Crystals that contain copper and their elastic constant C13 and lattice thermal conductivity at 300 K

The elastic constant C13 and lattice thermal conductivity at 300 K given below for 7 crystals that contain copper were obtained from r2SCAN calculations performed with the unnamed plane-wave code.

| crystal | structure | C13 (GPa) | lattice thermal conductivity at 300 K (W/(m K)) |
|---|---|---|---|
| Cu2ZnSnS4 | I-42m | 64 | 9.80 |
| CuInS2 | P-4m2 | 62 | 10.04 |
| AlCuSe2 | I-42d | 60 | 5.85 |
| InCuSe2 | P-4m2 | 52 | 7.95 |
| In2CuAsSe2 | I-4m2 | 49 | 7.31 |
| ZnCu2GeTe4 | I-42m | 43 | 10.17 |
| InCuTe2 | I-42d | 40 | 7.87 |

ZnCu2GeTe4 shows the highest lattice thermal conductivity at 300 K of all entries, 10.17 W/(m K). At the other end of the range lies AlCuSe2, with 5.85 W/(m K). No clear relation between the lattice thermal conductivity at 300 K and the elastic constant C13 is apparent in this table. Averaged over the 3 crystals that contain selenium, the lattice thermal conductivity at 300 K is 7.04 W/(m K). For the other crystals the average is 9.47 W/(m K). InCuSe2 and InCuTe2 have almost the same lattice thermal conductivity at 300 K (7.95 W/(m K) and 7.87 W/(m K)) but clearly different values of elastic constant C13 (52 GPa and 40 GPa).